Calculated bulk modulus, transverse speed of sound and density of states near the Fermi level of crystals of two elements

The following 11 crystals of two elements are shown with bulk modulus, transverse speed of sound and density of states near the Fermi level. The calculations used revPBE and were run in SIESTA 5.4.2.

```
crystal   structure  bulk modulus (GPa)  transverse speed of sound (km/s)  DOS within 0.2 eV of the Fermi level (states/eV per atom)
HgS       rock salt               78.62                             1.592                                                      0.398
CdPd        WC type               89.60                             1.551                                                      0.393
LaHg      CsCl type               53.30                             1.360                                                      1.356
FePd3    Cu3Au type              164.91                             2.548                                                      0.756
InPt3    Cu3Au type              185.79                             1.906                                                      0.821
RuSi      CsCl type              234.80                             3.448                                                      0.131
TaNb      CsCl type              184.47                             2.003                                                      1.516
LiHg      CsCl type               38.72                             1.688                                                      0.292
NbC       rock salt              298.38                             5.104                                                      0.378
NbRh3    Cu3Au type              247.56                             3.577                                                      0.618
CdAu        WC type               84.61                             1.285                                                      0.321
```

In general, the higher the transverse speed of sound, the higher the bulk modulus. An exception is LiHg. It has a higher transverse speed of sound than CdAu (1.688 km/s and 1.285 km/s), yet a lower bulk modulus (38.72 GPa and 84.61 GPa). NbC has the highest bulk modulus in the table, 298.38 GPa. LiHg has the lowest bulk modulus, 38.72 GPa.